**Crystals of two elements: density and volume per atom**

Below are 10 crystals of two elements with their density and volume per atom, all computed at the PBE level using the unnamed code.

| crystal | structure | density (g/cm³) | volume per atom (Å³) |
|---|---|---|---|
| NbAg3 | P6/mmm | 7 | 25.93 |
| In4O | P4/mmm | 6 | 24.73 |
| CrO2 | P4_2/mnm | 5 | 9.61 |
| Ti4C | Pm-3m | 4 | 15.13 |
| GaO2 | P4_2/mnm | 5 | 10.84 |
| CdW2 | P6/mmm | 15 | 17.53 |
| MgBr | R-3m | 3 | 28.84 |
| BeAl3 | P-6m2 | 3 | 14.83 |
| B3I2 | P4mm | 5 | 19.29 |
| Nb2C3 | P4/mmm | 5 | 14.77 |

- Here the density does not follow the volume per atom in any obvious way.
- Mean atomic mass over volume per atom gives the density. Taking the mass in u and the volume in Å³, one multiplies by 1.6605 to obtain g/cm³.
- Of all entries, MgBr has the largest volume per atom, at 28.84 Å³, and CrO2 the smallest, at 9.61 Å³.